## Density, bulk modulus and lattice parameter a of crystals of space group P-4m2

The density, bulk modulus and lattice parameter a of 18 crystals of space group P-4m2 were calculated with vdW-DF-cx in SIESTA and are tabulated below.

```
crystal	density (g/cm³)	bulk modulus (GPa)	a (Å)
GaAgTe2	5.86	58	4.3495
HfSiC2	7.29	175	3.3045
AlTlSb2	5.87	42	4.5531
HfSnC2	8.21	136	3.5945
GeSnPb2	7.00	37	4.6626
Al2SbAs	3.93	59	4.2148
Al3CuP2Te2	3.96	68	4.0670
Ga2SbAs	5.27	55	4.2154
Al3CuP2Se2	3.51	76	3.9186
AgGaS2	4.66	69	3.7490
TlNiSb2	7.15	45	4.5830
In2SbP	5.18	50	4.4210
Si3Ge	3.06	82	3.9212
SiSnC2	5.36	161	3.3346
GaTlSb2	6.39	39	4.5441
In2AsP	5.04	59	4.2701
Si3Sn	3.52	71	4.0629
In2SbAs	5.51	47	4.4970
```

The lattice parameter a broadly runs against the bulk modulus: crystals whose bulk modulus is higher mostly have a smaller lattice parameter a. Although the bulk modulus of TlNiSb2 is higher than that of GaTlSb2 (45 GPa against 39 GPa), its lattice parameter a is larger (4.5830 Å against 4.5441 Å). Si3Ge and AgGaS2 also depart from the tendency: Si3Ge has the higher bulk modulus (82 GPa against 69 GPa), yet its lattice parameter a is larger (3.9212 Å against 3.7490 Å).